# Crystals of four elements: band gaps

The table lists the band gaps of 12 crystals of four elements, which we calculate with PBEsol0 in PySCF 2.15.1. The calculations start from structures relaxed with PBE. Unlike the other columns, the mean atomic mass comes directly from the formula rather than from the calculations.

\begin{tabular}{lrrr}
\hline
crystal & structure & band gap (eV) & mean atomic mass (u) \\
\hline
CsPbI2Cl & Pmmm & 3.71 & 125.9 \\
CsGeI2Cl & Pmmm & 3.18 & 99.0 \\
Al4SbAs2P & Cm & 2.11 & 51.3 \\
Al4SbAsP2 & Cm & 2.07 & 45.8 \\
Al3SbAsP & P3m1 & 1.68 & 51.4 \\
Zn2Hg2SeS3 & Pmm2 & 1.53 & 88.4 \\
Ge2Pb2TeSe3 & Cm & 1.38 & 115.5 \\
Ge3PbTeSe3 & Cm & 1.37 & 98.7 \\
GePb3TeSe3 & Cm & 1.36 & 132.3 \\
AlGaInAs3 & P3m1 & 1.25 & 72.7 \\
Al3BiSbP & P3m1 & 0.81 & 73.8 \\
In4SbAsP2 & Pmm2 & 0.50 & 89.7 \\
\hline
\end{tabular}

The largest band gap belongs to CsPbI2Cl, with 3.71 eV. At the other end, the band gap of In4SbAsP2 is smallest, with 0.50 eV. Knowing the band gap of a crystal here says little about its mean atomic mass.